The table below lists the gap between filled and empty levels, outward shift of the neighbours and maximum shift of a host atom of 11 selenium vacancies, as calculated with PBE+D3(BJ) in VASP 6.6.1.

| crystal | crystal structure | defect | gap between filled and empty levels (eV) | mean outward shift of neighbours (Å) | max. shift of a host atom (Å) |
|---|---|---|---|---|---|
| HfSnSe4 | P-3m1 | Se vacancy (next to 3 Sn), cell of 23 atoms | 0.178 | 0.018 | 0.604 |
| InSe | R3m | Se vacancy (site 2 of 2), cell of 27 atoms | 0.586 | -0.328 | 0.374 |
| ZrHfSe4 | P-3m1 | Se vacancy (site 1 of 4), cell of 35 atoms | 0.000 | 0.304 | 0.328 |
| Bi2Sb2Te3Se3 | R3m | Se vacancy (site 2 of 3), cell of 29 atoms | 0.267 | -0.138 | 0.320 |
| ZrHf2Se2S4 | C2/m | Se vacancy, cell of 26 atoms | 0.000 | 0.291 | 0.294 |
| HfSe2 | CdI2 type | Se vacancy, −0.75% biaxial strain in the (0001) plane, cell of 26 atoms | 0.000 | 0.292 | 0.292 |
| Sb4Te3Se3 | Pm | Se vacancy (site 5 of 6), cell of 39 atoms | 0.201 | -0.213 | 0.272 |
| Bi3SbTe4Se2 | R3m | Se vacancy (site 1 of 2), cell of 29 atoms | 0.262 | -0.133 | 0.149 |
| W3MoSe8 | Pmm2 | Se vacancy (site 3 of 4), cell of 23 atoms | 0.547 | -0.079 | 0.098 |
| W2MoSe2S4 | P3m1 | Se vacancy (site 1 of 2), cell of 35 atoms | 0.215 | -0.082 | 0.088 |
| Mo2TeSe2S | P3m1 | Se vacancy (site 1 of 2), +1.6% biaxial strain in the (0001) plane, cell of 23 atoms | 0.037 | -0.053 | 0.065 |

As a rule, those crystals whose gap between filled and empty levels is larger have an outward shift of the neighbours that is smaller. Not every pair follows the trend. The Se vacancy in W3MoSe8, whose gap between filled and empty levels is larger than that of the Se vacancy in Sb4Te3Se3 (0.547 eV versus 0.201 eV), has an outward shift of the neighbours of -0.079 Å, which is larger than the -0.213 Å found for the Se vacancy in Sb4Te3Se3.